The table lists the defect formation energy, maximum shift of a host atom and outward shift of the neighbours of 7 silicon vacancies. All values were calculated with PET-OMat-S+D3(BJ) in UPET.

```
crystal,crystal structure,defect,defect formation energy (eV),max. shift of a host atom (Å),mean outward shift of neighbours (Å)
CoSi,P2_13,"Si vacancy, cell of 31 atoms",1.172,0.1,-0.02
Si2GeN4,Pm,"Si vacancy (site 4 of 4), cell of 27 atoms",11.405,0.2,0.07
Si4PbC5,R3m,"Si vacancy (site 4 of 4), cell of 29 atoms",7.304,0.2,0.22
MgZnSi2N4,Pc,"Si vacancy (site 1 of 2), cell of 31 atoms",11.665,0.3,0.22
Si3Ge3N8,R3,"Si vacancy, cell of 27 atoms",10.114,0.3,0.15
TiSiO4,Cmmm,"Si vacancy, −2% biaxial strain in the (001) plane, cell of 23 atoms",13.040,0.5,0.23
Si3N4,P31c,"Si vacancy (site 1 of 2), cell of 27 atoms",10.179,1.1,0.45
```

Of all entries, the maximum shift of a host atom of the Si vacancy in Si3N4 is largest (1.1 Å). That of the Si vacancy in CoSi is smallest (0.1 Å). A tendency is seen between outward shift of the neighbours and maximum shift of a host atom. Where the outward shift of the neighbours is larger, the maximum shift of a host atom is mostly larger too. The Si vacancy in Si4PbC5 is an exception. Its outward shift of the neighbours is larger than that of the Si vacancy in Si3Ge3N8 (0.22 Å against 0.15 Å). Yet its maximum shift of a host atom, 0.2 Å, is smaller than that of the Si vacancy in Si3Ge3N8, 0.3 Å. Only neutral defects are treated here. Their energies assume that atoms are exchanged with the pure elements.